For 7 crystals that contain tantalum, the formation energy and Poisson's ratio were calculated with MACE-MPA-0 using MACE. The results are given below.

\begin{tabular}{lrr}
\hline
crystal & formation energy (eV/atom) & Poisson's ratio \\
\hline
Ta2Al3Ni (R-3m) & -0.4536 & 0.2496 \\
TaInO4 (P2/c) & -2.5239 & 0.3248 \\
TaNb3VN5 (Cm) & -1.0109 & 0.3187 \\
TaCrWC (P3m1) & 0.0259 & 0.3482 \\
TiTaNbC3 (I4mm) & -0.7287 & 0.2346 \\
TiTaNb2 (P4mm) & 0.0380 & 0.4561 \\
Ta2Ga (P6\_3/mmc) & -0.1251 & 0.3458 \\
\hline
\end{tabular}

Crystals with a higher Poisson's ratio tend to have a higher formation energy. TaInO4 and Ta2Al3Ni run against this tendency: TaInO4 has the higher Poisson's ratio (0.3248 against 0.2496), yet its formation energy is lower (−2.5239 eV/atom against −0.4536 eV/atom). TaInO4 and TaNb3VN5 have nearly the same Poisson's ratio (0.3248 and 0.3187), but their formation energy differs clearly: −2.5239 eV/atom against −1.0109 eV/atom.